Below are calculated maximum atomic spin moment, degree of spin polarisation near the Fermi level, mean nearest-neighbour distance and density of states near the Fermi level for 8 crystals that contain platinum. Method: optB88-vdW, program: SIESTA.

```
crystal,max. spin moment of an atom (μB),degree of spin polarisation (%),mean nearest-neighbour distance (Å),DOS within 0.2 eV of the Fermi level (states/eV per atom)
MnPt3 (Cu3Au type),3.887,18.22,2.78,0.815
FePt3 (Cu3Au type),3.213,44.00,2.77,1.140
AlFePtRh (Pmmm),3.020,73.81,2.66,0.802
FePt (P4/mmm),2.932,44.13,2.70,0.682
FeCoNiPt (Pmmm),2.932,49.79,2.58,0.740
Fe3Co3Pt2 (Pmmm),2.809,59.83,2.58,0.984
CrPt3 (Cu3Au type),2.786,55.10,2.77,1.318
CoPt3 (Cu3Au type),1.912,47.14,2.75,1.474
```

Crystals with a higher degree of spin polarisation near the Fermi level mostly have a smaller mean nearest-neighbour distance, though not in every case. CrPt3 and FePt go against this. CrPt3 has the higher degree of spin polarisation near the Fermi level of the two (55.10 % against 44.13 %), yet its mean nearest-neighbour distance is larger: 2.77 Å against 2.70 Å.